The table below lists the density, formation energy and effective electron mass of 14 crystals that contain zinc, calculated with r2SCAN in VASP.

```
crystal      structure  density (g/cm³)  formation energy (eV/atom)  electron mass (mₑ)
ZnCd2Br4F2        Pmmm            4.152                     −1.4300                0.30
Zn3CdO4             Cm            5.978                     −1.5074                0.14
K4ZnP2            R-3m            1.972                     −0.5220                0.30
Zn5Te2Se2S        Imm2            5.280                     −0.7247                0.13
MgZnSn2O6           R3            6.264                     −2.0653                0.27
ZnCd5W2N8           P1            7.735                     −0.1765                0.75
MgZnW2N4          Imm2           10.873                     −0.7708                0.63
Zn2CdTeSe2        P3m1            5.502                     −0.6603                0.09
MgZnPI            Pmm2            3.683                     −0.6823                0.35
Mg3Zn3Te5S        P3m1            4.457                     −0.8736                0.16
MgZn4O5           R-3m            6.290                     −1.8541                0.25
Ba3Ta2ZnO9       P-3m1            7.895                     −3.1429                0.84
Ca10ZnCdO12       C2/m            3.960                     −2.9223                0.45
ZnCd2HgTe4        P3m1            6.178                     −0.4488                0.06
```

Within this set, the effective electron mass shows no evident dependence on the density. The highest density in the table belongs to MgZnW2N4, at 10.873 g/cm³. The lowest belongs to K4ZnP2, at 1.972 g/cm³.